Films with (0001) faces: mean nearest-neighbour distance and surface energy

All the values in the table below come from calculations, not measurements: PET-OMat-S in UPET was used to work out the mean nearest-neighbour distance and surface energy of 11 films with (0001) faces.

```json
[
  {"crystal": "LiIn2(0001)", "crystal structure": "CdI2 type", "film": "14.4 Å", "mean nearest-neighbour distance (Å)": 3.0415, "surface energy (J/m²)": 0.625},
  {"crystal": "La2O3(0001)", "crystal structure": "P-3m1", "film": "18.1 Å", "mean nearest-neighbour distance (Å)": 2.4392, "surface energy (J/m²)": 0.650},
  {"crystal": "Ti3Se4(0001)", "crystal structure": "P6_3/m", "film": "5.3 Å", "mean nearest-neighbour distance (Å)": 2.4769, "surface energy (J/m²)": 0.670},
  {"crystal": "Al(0001)", "crystal structure": "P6_3/mmc", "film": "11.8 Å", "mean nearest-neighbour distance (Å)": 2.8397, "surface energy (J/m²)": 0.727},
  {"crystal": "AlN(0001)", "crystal structure": "P6_3/mmc", "film": "18.8 Å", "mean nearest-neighbour distance (Å)": 1.9135, "surface energy (J/m²)": 0.750},
  {"crystal": "Ga2O3(0001)", "crystal structure": "R-3c", "film": "6.7 Å", "mean nearest-neighbour distance (Å)": 1.8870, "surface energy (J/m²)": 0.838},
  {"crystal": "Cu(0001)", "crystal structure": "P6_3/mmc", "film": "4.2 Å", "mean nearest-neighbour distance (Å)": 2.5455, "surface energy (J/m²)": 1.425},
  {"crystal": "Fe3Sn(0001)", "crystal structure": "P6_3/mmc", "film": "6.4 Å", "mean nearest-neighbour distance (Å)": 2.5389, "surface energy (J/m²)": 1.456},
  {"crystal": "TaGe2(0001)", "crystal structure": "P6_222", "film": "4.5 Å", "mean nearest-neighbour distance (Å)": 2.6301, "surface energy (J/m²)": 1.466},
  {"crystal": "Al3Ni2(0001)", "crystal structure": "P-3m1", "film": "14.7 Å", "mean nearest-neighbour distance (Å)": 2.4284, "surface energy (J/m²)": 1.672},
  {"crystal": "TaMo4(0001)", "crystal structure": "R-3m", "film": "18.2 Å", "mean nearest-neighbour distance (Å)": 2.6656, "surface energy (J/m²)": 2.859}
]
```

Of the crystals in the table, LiIn2(0001) has the largest mean nearest-neighbour distance, at 3.0415 Å, and Ga2O3(0001) has the smallest, at 1.8870 Å. Sorting the table by mean nearest-neighbour distance does not put the surface energy into any recognisable order. Compare La2O3(0001) with Al3Ni2(0001). Their mean nearest-neighbour distance is almost identical, at 2.4392 Å and 2.4284 Å, yet the surface energy is 0.650 J/m² for La2O3(0001) and 1.672 J/m² for Al3Ni2(0001).